The density of states near the Fermi level and Fermi velocity of 14 crystals that contain oxygen were calculated with PBE by means of CP2K. The values are reported in the table below. It should be borne in mind that the mean atomic mass is determined by the chemical formula alone and was not calculated.

| crystal | structure | mean atomic mass (u) | DOS within 0.2 eV of the Fermi level (states/eV per atom) | mean Fermi velocity (×10⁵ m/s) |
|---|---|---|---|---|
| TiCuO2 | R-3m | 36 | 0.6 | 2.8 |
| CaNiSO | Pmmm | 37 | 0.5 | 3.7 |
| YAuO2 | P3m1 | 79 | 0.3 | 3.7 |
| CaFeO2 | P4/mmm | 32 | 0.4 | 3.6 |
| Ti2CO | R-3m | 31 | 0.4 | 4.6 |
| FeAgSO | R3m | 53 | 0.6 | 2.7 |
| InCuO2 | R3m | 53 | 0.4 | 1.8 |
| AlHgO2 | R-3m | 65 | 0.4 | 3.4 |
| LiWO2 | R-3m | 56 | 0.2 | 7.0 |
| ZnCoTeO | R3m | 67 | 0.6 | 2.1 |
| CuAuO2 | R-3m | 73 | 0.5 | 3.2 |
| MgCuO2 | R-3m | 30 | 0.8 | 1.3 |
| LiMoO2 | R-3m | 34 | 0.3 | 6.3 |
| NbVCO | P3m1 | 43 | 0.5 | 2.9 |

In general, a higher Fermi velocity is accompanied by a lower density of states near the Fermi level, although the relation is not strict. An exception is provided by CaNiSO and InCuO2. The Fermi velocity is higher for CaNiSO, at 3.7 ×10⁵ m/s compared with 1.8 ×10⁵ m/s, yet the density of states near the Fermi level of CaNiSO is higher, at 0.5 states/eV per atom compared with 0.4 states/eV per atom. At one end of the range lies LiWO2, with a Fermi velocity of 7.0 ×10⁵ m/s, and at the other end lies MgCuO2, with a Fermi velocity of 1.3 ×10⁵ m/s. The 4 crystals that contain copper have a mean Fermi velocity of 2.3 ×10⁵ m/s, while the mean for the remaining crystals is 4.0 ×10⁵ m/s.